Below are calculated values of minimum direct gaps for 12 crystals that contain silicon. The calculations used SCAN in VASP 6.6.1. Before these calculations, each structure had been relaxed with PBE. The mean atomic mass needs no calculation. The formula fixes it.

```
crystal	structure	minimum direct gap (eV)	mean atomic mass (u)
RuSi	P2_13	0.42	64.6
HfSiN2O	Cm	3.45	50.1
HfSiO4	R-3m	4.32	45.1
HfSiGe2O8	Pmmm	1.96	40.0
Si3Ge	C2/m	0.62	39.2
SnSiO4	I4_1md	2.77	35.1
Si7Ge	Pm	0.67	33.7
TiSiO4	F-43m	4.69	23.3
TiSiO4	Cmmm	1.50	23.3
MgSiN2	Pna2_1	4.97	20.1
Si3N4	P31c	5.31	20.0
SiCO4	P2_1	6.50	17.3
```

Where the minimum direct gap is larger, the mean atomic mass is mostly lower. Compare HfSiN2O with Si7Ge. The minimum direct gap of HfSiN2O is larger, at 3.45 eV versus 0.67 eV. Its mean atomic mass, at 50.1 u versus 33.7 u, is higher all the same. The largest minimum direct gap here is 6.50 eV, for SiCO4. The smallest is 0.42 eV, for RuSi. Averaged over the 3 crystals that contain germanium, the minimum direct gap is 1.08 eV. Averaged over all others, it is 3.77 eV.